Comparison of band gap and refractive index at 193 nm across crystals of three elements

All 8 crystals of three elements in the table were calculated in Elk with WC, and the band gap and refractive index at 193 nm given are the resulting values. Structures were not relaxed in these runs but taken from a prior relaxation with HSE06.

```
crystal                    band gap (eV)  refractive index at 193 nm
Mg2ZnAs2 (P3m1)                    0.452                         0.9
MgSiAs2 (I-42d)                    1.120                         1.3
CaHF (P4/nmm)                      2.465                         1.4
CaHF (P-43m)                       3.599                         1.6
CaHF (P4_222)                      3.250                         1.7
Mg3ZnS4 (P-43m)                    2.788                         2.1
CaHF (half-Heusler)                4.536                         2.1
LaAlO3 (cubic perovskite)          3.459                         2.6
```

LaAlO3 has the highest refractive index at 193 nm in the table, at 2.6, while Mg2ZnAs2 has the lowest refractive index at 193 nm, at 0.9. Crystals with a larger band gap mostly show a higher refractive index at 193 nm as well, with some exceptions. One exception is CaHF (P-43m) against Mg3ZnS4: CaHF (P-43m) has the larger band gap (3.599 eV against 2.788 eV), yet its refractive index at 193 nm is lower, at 1.6 compared with 2.1. The band gaps here come from WC, which usually gives smaller values than experiment.